Minimum direct gaps of crystals that contain sulfur

We calculate the minimum direct gaps of 18 crystals that contain sulfur with HSE06, running VASP 6.6.1, and collect the results in this table. All structures use geometries that PBEsol relaxed beforehand. The calculations do not produce the mean atomic mass. We compute it from the formula.

| crystal | structure | mean atomic mass (u) | minimum direct gap (eV) |
|---|---|---|---|
| Zn2HgTeS2 | P3m1 | 87 | 0.792 |
| In2AgAuS4 | P222_1 | 83 | 0.803 |
| BiSbS3 | Cc | 85 | 1.563 |
| Mg2Cd4Se3S3 | P3m1 | 69 | 2.195 |
| Mg3Cd3Se5S | P3m1 | 70 | 2.339 |
| InS | Pnnm | 73 | 2.343 |
| ZnCd5S6 | P3m1 | 68 | 2.353 |
| Zn3CdSe2S2 | Cmm2 | 66 | 2.436 |
| Ba2YGaS5 | Cmc2_1 | 66 | 2.687 |
| AlCuS2 | P6_3/mmc | 39 | 2.719 |
| Zn3SeS2 | P6_3mc | 57 | 2.850 |
| MgZnSeS | P3m1 | 50 | 2.892 |
| Zn3CdS4 | Pm | 55 | 3.041 |
| NaBS2 | P2_1/c | 24 | 3.116 |
| TaCu3S4 | P-43m | 62 | 3.466 |
| Li2GeS3 | Cc | 30 | 3.737 |
| MgZn2BeS4 | R3m | 37 | 3.996 |
| LiHS | Pmc2_1 | 13 | 4.677 |

The data show a tendency for the minimum direct gap to fall as the mean atomic mass rises, so crystals with a higher mean atomic mass mostly show a smaller minimum direct gap. TaCu3S4 breaks the pattern relative to AlCuS2. Its mean atomic mass is higher (62 u against 39 u), while its minimum direct gap is larger (3.466 eV against 2.719 eV). Zn2HgTeS2 shows the smallest minimum direct gap (0.792 eV), while LiHS shows the largest (4.677 eV).